# Point defects in crystals that contain cadmium and their change in volume per atom and substitution energy

Each of the 7 point defects in crystals that contain cadmium below appears with its change in volume per atom and substitution energy, computed with PBEsol in GPAW 26.7.0.

| crystal | crystal structure | defect | change in volume (%) | substitution energy (eV) |
|---|---|---|---|---|
| Zn2CdTeS2 | P3m1 | Sb-doped, cell of 36 atoms | 1.3 | 2.024 |
| Cd4TeSeS2 | P3m1 | Au-doped, cell of 32 atoms | -1.0 | 1.862 |
| CdHgTeS | R3m | Cl-doped, cell of 28 atoms | 0.1 | -0.852 |
| Cd3Hg3Te4S2 | Pm | Cl-doped, cell of 24 atoms | 0.1 | -0.428 |
| ZnCdGe2P4 | I-4 | Au-doped, cell of 32 atoms | -0.9 | 0.581 |
| Cd2SeS | R3m | P-doped, cell of 28 atoms | 0.0 | 2.262 |
| LiCdC12 | P6/mmm | Pb-doped, cell of 56 atoms | -3.6 | 1.473 |

Between change in volume per atom and substitution energy, the table shows no evident trend. Taking only the 4 crystals that contain tellurium, the mean change in volume per atom comes to 0.1 %. The remaining crystals give -1.5 %. For change in volume per atom, the extremes are Sb-doped Zn2CdTeS2 with 1.3 % and Pb-doped LiCdC12 with -3.6 %. Defect energies refer to neutral defects, with atoms exchanged with the pure elements.